Electron affinity and band gap for a set of films that contain gallium

Calculated electron affinity and band gap are given for 11 films that contain gallium. The calculations used WC and were run in GPAW. Geometry relaxation had been carried out with PBE and was not repeated here.

<table>
<tr><th>crystal</th><th>crystal structure</th><th>film</th><th>electron affinity (eV)</th><th>band gap (eV)</th></tr>
<tr><td>AlGaInP3(11-20)</td><td>P3m1</td><td>6.0 Å</td><td>4.9</td><td>0.6</td></tr>
<tr><td>Ga2AsP(11-20)</td><td>R3m</td><td>6.0 Å</td><td>4.9</td><td>0.4</td></tr>
<tr><td>Ga3In2P5(100)</td><td>Imm2</td><td>6.0 Å</td><td>4.7</td><td>0.7</td></tr>
<tr><td>Ga4InAs5(100)</td><td>Imm2</td><td>6.2 Å</td><td>4.7</td><td>0.4</td></tr>
<tr><td>GaN(110)</td><td>zinc blende</td><td>11.3 Å</td><td>4.4</td><td>1.5</td></tr>
<tr><td>Ga3AlN4(11-20)</td><td>P3m1</td><td>4.8 Å</td><td>4.2</td><td>1.4</td></tr>
<tr><td>GaIn2SbP2(11-20)</td><td>P3m1</td><td>8.5 Å</td><td>4.0</td><td>0.9</td></tr>
<tr><td>GaInSbAs(11-20)</td><td>R3m</td><td>8.8 Å</td><td>3.9</td><td>0.8</td></tr>
<tr><td>GaP(10-10)</td><td>wurtzite</td><td>6.7 Å</td><td>3.9</td><td>1.5</td></tr>
<tr><td>GaAs(110)</td><td>zinc blende</td><td>8.2 Å</td><td>3.8</td><td>1.1</td></tr>
<tr><td>GaAlN2(11-20)</td><td>R3m</td><td>9.5 Å</td><td>3.8</td><td>2.0</td></tr>
</table>

The mean band gap is 1.6 eV over the 3 crystals that contain nitrogen and 0.8 eV over all other entries. A larger band gap mostly goes with a smaller electron affinity in this set. The tendency does not hold for GaN(110) compared with GaInSbAs(11-20). With a larger band gap (1.5 eV, against 0.8 eV for GaInSbAs(11-20)), GaN(110) has a larger electron affinity, 4.4 eV against 3.9 eV. The same inconsistency appears for GaP(10-10) relative to GaAs(110). GaP(10-10) has the larger band gap (1.5 eV vs. 1.1 eV), whereas its electron affinity is larger (3.9 eV vs. 3.8 eV).